Lattice parameter a, band gap and formation energy for crystals of space group P4_2/mcm

Calculated lattice parameter a, band gap and formation energy of 7 crystals of space group P4_2/mcm are given below. Method: r2SCAN. Program: VASP.

| crystal | a (Å) | band gap (eV) | formation energy (eV/atom) |
|---|---|---|---|
| FeGePb | 6.606 | 0.00 | 0.32 |
| Cs2TiAg2Te4 | 6.553 | 1.17 | −0.89 |
| Sb2O3 | 5.225 | 0.00 | −1.09 |
| Y2O3 | 5.346 | 0.89 | −3.58 |
| LaAl2BiO6 | 5.322 | 3.40 | −2.98 |
| Sc2O3 | 5.017 | 0.82 | −3.43 |
| K2TiAg2Te4 | 6.389 | 1.03 | −0.83 |

No clear connection between band gap and formation energy is apparent here.